Formation energy, volume per atom and density of crystals of space group P3m1

This screening covered 19 crystals of space group P3m1. Their formation energy, volume per atom and density were computed with PBEsol in VASP and are collected in the table. Unlike the other columns, the mean atomic mass comes from the formula alone, not from the calculations.

\begin{tabular}{lrrrr}
\hline
crystal & mean atomic mass (u) & formation energy (eV/atom) & volume per atom (Å³) & density (g/cm³) \\
\hline
AlGa4InSb6 & 95.9 & -0.08 & 29.71 & 5.36 \\
Mg5CdSe6 & 59.0 & -1.11 & 26.50 & 3.70 \\
Cd2HgSeS2 & 94.8 & -0.44 & 26.15 & 6.02 \\
YAuS2 & 87.5 & -1.09 & 23.35 & 6.22 \\
SiGe11 & 68.9 & 0.02 & 22.83 & 5.01 \\
CaBeSeS & 40.0 & -1.05 & 22.54 & 2.95 \\
CaZn2SbP & 64.7 & -0.52 & 21.59 & 4.98 \\
AgSbTeO & 93.3 & -0.15 & 21.10 & 7.34 \\
Mg5AgAu6 & 117.6 & -0.17 & 18.05 & 10.82 \\
NiRu2Mo2Si4 & 62.8 & -0.08 & 14.96 & 6.97 \\
AlGaIn6N8 & 56.1 & -0.27 & 14.21 & 6.56 \\
Zr2NbSiC4 & 43.9 & -0.02 & 14.06 & 5.19 \\
TaC & 96.5 & -0.03 & 13.73 & 11.67 \\
Ta3VN2 & 103.6 & -0.95 & 12.55 & 13.71 \\
Ti2WMoC2 & 66.6 & -0.51 & 12.31 & 8.98 \\
HfW5CN5 & 98.3 & -0.23 & 10.57 & 15.45 \\
Ta3CrMo2N6 & 72.6 & -0.88 & 9.92 & 12.14 \\
HfTiCrN3 & 53.4 & -1.48 & 9.68 & 9.16 \\
TiNbCrN3 & 39.1 & -1.24 & 9.42 & 6.90 \\
\hline
\end{tabular}

The volume per atom ranges from 9.42 Å³ for TiNbCrN3 to 29.71 Å³ for AlGa4InSb6. On the whole, the larger the volume per atom, the lower the density. The trend has exceptions. TaC has a larger volume per atom than TiNbCrN3 (13.73 Å³ against 9.42 Å³), yet its density, 11.67 g/cm³, is higher than that of TiNbCrN3, 6.90 g/cm³. For TaC the mean atomic mass is 96.5 u, while for TiNbCrN3 it is 39.1 u. This difference is why TaC is the denser crystal, even though its volume per atom is larger. For the other crystals the mean volume per atom is 20.53 Å³, whereas the 6 crystals that contain nitrogen average 11.06 Å³.